# Worked example with crystals of space group Pn-3m and their minimum direct gap and volume per atom

We calculated the minimum direct gap and volume per atom for 6 crystals of space group Pn-3m and collected the results in the table below. The method was PBE, and the program was the unnamed code. The mean atomic mass in the table was not a result of the calculations. It followed directly from the chemical formula.

```
crystal	minimum direct gap (eV)	volume per atom (Å³)	mean atomic mass (u)
Mg3Sb2	0.4	29.7	63.3
Mg3As2	0.6	24.0	44.6
Mg3P2	1.2	21.9	27.0
Cu2O	0.5	13.2	47.7
Na2O	0.6	21.4	20.7
Li2O	3.2	12.1	10.0
```

Looking down the minimum direct gap column, we found the largest value for Li2O (3.2 eV) and the smallest for Mg3Sb2 (0.4 eV). When we sorted the crystals by mean atomic mass, the minimum direct gap mostly went the other way: where the mean atomic mass was higher, the minimum direct gap was usually smaller. The trend did not hold for every pair. Mg3P2 had the higher mean atomic mass (27.0 u against 20.7 u), yet its minimum direct gap (1.2 eV) was larger than that of Na2O (0.6 eV).